## Table of elastic constant C12 and elastic constant C33 for crystals that contain ruthenium

Here 10 crystals that contain ruthenium are compared by their elastic constant C12 and elastic constant C33, each value calculated with PBEsol as implemented in the unnamed code.

| crystal | C12 (GPa) | C33 (GPa) |
|---|---|---|
| Al4CuRu (I422) | 149 | 183 |
| Ta2CoRu (P4/mmm) | 187 | 240 |
| NiAgRu2 (P4/mmm) | 214 | 286 |
| AlRhRuMo (P4mm) | 105 | 324 |
| CuPtIrRu (P4mm) | 127 | 367 |
| ThLaRu6B4 (P6/mmm) | 178 | 377 |
| Al3Rh2Ru (P4/mmm) | 131 | 379 |
| Ru4Si3Ge (R3) | 153 | 399 |
| PtRhRu2 (P4mm) | 120 | 502 |
| CuRu5 (P-6m2) | 191 | 522 |

Reading down the column, CuRu5 has the highest elastic constant C33, 522 GPa, and Al4CuRu the lowest, 183 GPa. Within this table, elastic constant C12 and elastic constant C33 show no clear relation.